# Calculated mean nearest-neighbour distance and formation energy of crystals of space group P-6m2

In this example we look at 9 crystals of space group P-6m2. For each of them the table gives the mean nearest-neighbour distance and formation energy, all calculated with SCAN using GPAW 26.7.0.

| crystal | mean nearest-neighbour distance (Å) | formation energy (eV/atom) |
|---|---|---|
| Y2Se2S | 2.76 | -1.99 |
| KSr2AsBr2 | 3.19 | -1.83 |
| KSr2AsI2 | 3.31 | -1.65 |
| CaCdAsCl | 2.69 | -1.25 |
| CaCdAsI | 2.92 | -0.72 |
| TaNbC2 | 2.23 | -0.54 |
| NbRuGe | 2.59 | -0.51 |
| VRuGe | 2.52 | -0.34 |
| SiGe | 2.38 | 0.04 |

Reading down the column, we find that the formation energy is highest for SiGe, at 0.04 eV/atom, and lowest for Y2Se2S, at -1.99 eV/atom. As a rule of thumb for this table, a higher formation energy mostly comes with a smaller mean nearest-neighbour distance, even if not every pair of crystals follows it.

An exception can be found in KSr2AsI2 and Y2Se2S. With -1.65 eV/atom, KSr2AsI2 has a higher formation energy than Y2Se2S with -1.99 eV/atom, yet its mean nearest-neighbour distance (3.31 Å) is larger than the mean nearest-neighbour distance of Y2Se2S (2.76 Å). A second exception comes from VRuGe and TaNbC2. Of the two, VRuGe has the higher formation energy, -0.34 eV/atom against -0.54 eV/atom, yet its mean nearest-neighbour distance of 2.52 Å is larger than the 2.23 Å of TaNbC2.